# Calculated formation energy, band gap on the k-point mesh and maximum atomic spin moment for crystals that contain vanadium

Calculated with PBE+U in VASP, the formation energy, band gap on the k-point mesh and maximum atomic spin moment of 12 crystals that contain vanadium are collected in the table below. Gaps under 0.1 eV are given as zero.

| crystal | formation energy (eV/atom) | gap on the k-point mesh (eV) | max. spin moment of an atom (μB) |
|---|---|---|---|
| RbK3VO4 (P-1) | -2.01 | 1.0 | 1.0 |
| MgVCuO4 (Cmcm) | -2.22 | 1.4 | 0.0 |
| V3SnO7 (P2_1/m) | -2.29 | 0.8 | 1.1 |
| VMnCrO4 (C2/c) | -2.38 | 1.9 | 4.6 |
| SrV2MnO7 (P2_1) | -2.45 | 0.6 | 3.9 |
| NaYV3O8 (P3m1) | -2.62 | 1.4 | 1.0 |
| VTlCdF7 (Cmcm) | -2.68 | 2.0 | 1.0 |
| CaV2B2O7 (R-3c) | -2.81 | 2.4 | 1.9 |
| Ba2CaV2O7 (Cmc2_1) | -2.92 | 1.2 | 1.0 |
| K2VCrF8 (P2/c) | -3.16 | 2.3 | 2.9 |
| CsV3F10 (Pmma) | -3.20 | 2.2 | 1.9 |
| Sr2VAl3O8 (P2_1) | -3.24 | 2.2 | 1.9 |

Crystals with a larger band gap on the k-point mesh mostly have a lower formation energy. MgVCuO4 and SrV2MnO7 go against this tendency. The band gap on the k-point mesh of MgVCuO4 is larger (1.4 eV against 0.6 eV), but its formation energy is higher (-2.22 eV/atom against -2.45 eV/atom).

With 2.4 eV, CaV2B2O7 has the largest band gap on the k-point mesh listed, while SrV2MnO7 has the smallest at 0.6 eV. Band gap on the k-point mesh averages 2.2 eV among the 3 crystals that contain fluorine and 1.4 eV among the others.